### Computed distance to the site's neighbours and change in volume per atom for a set of point defects in crystals that contain nitrogen

Listed in the table are the distance to the site's neighbours and change in volume per atom of 14 point defects in crystals that contain nitrogen, computed with MACE-MPA-0 using the MACE 0.3.16 code.

```
crystal    crystal structure                                                                 defect  mean distance to neighbours (Å)  change in volume (%)
Hf5CN4                  Immm                                                                 25% Cl                            3.108                  35.5
YSc2N3                P4/mmm                                                               16.7% Se                            2.698                  15.1
TaNb4N5                 Amm2                                                                  20% F                            2.617                  14.9
ZrHfTiN3                P3m1                                                                8.33% S                            2.448                   3.6
Hf3N4                  I-43d                                             Au-doped, cell of 28 atoms                            2.437                   2.5
AlGa3P2N2               P3m1                                              S-doped, cell of 32 atoms                            2.402                   4.7
NbN                  WC type                                             Pd-doped, cell of 36 atoms                            2.346                   0.2
Sc5AlN6                 C2/m                                              C-doped, cell of 24 atoms                            2.268                   1.4
Nb2VCN2                P-6m2                                             Sb-doped, cell of 24 atoms                            2.252                   4.0
InN                 wurtzite                                                                12.5% C                            2.174                   0.4
WN                   WC type                                             Ti-doped, cell of 36 atoms                            2.166                  -0.2
Li4NCl                  C2/m  Co-doped, −1.5% biaxial strain in the (10-10) plane, cell of 24 atoms                            2.108                  -1.0
ScAl2N3                   Cm                                                                5.56% C                            2.003                   0.6
Si5GeN8                   Pm                                             Ga-doped, cell of 28 atoms                            1.876                   1.9
```

At one end of the range is Hf5CN4 with 25% Cl, whose distance to the site's neighbours is largest in the table at 3.108 Å, and at the other end is Ga-doped Si5GeN8, whose distance to the site's neighbours is smallest, at 1.876 Å. A larger change in volume per atom and a larger distance to the site's neighbours tend to go together in these crystals, even if not every crystal fits the pattern. Not every pair follows this pattern. Compare Ga-doped Si5GeN8 and Pd-doped NbN: Ga-doped Si5GeN8 has the larger change in volume per atom, 1.9 % to 0.2 %, and still its distance to the site's neighbours, 1.876 Å, is smaller than the 2.346 Å of Pd-doped NbN. Averaged over the 3 crystals that contain hafnium, the distance to the site's neighbours is 2.664 Å. For the remaining crystals the average is 2.265 Å.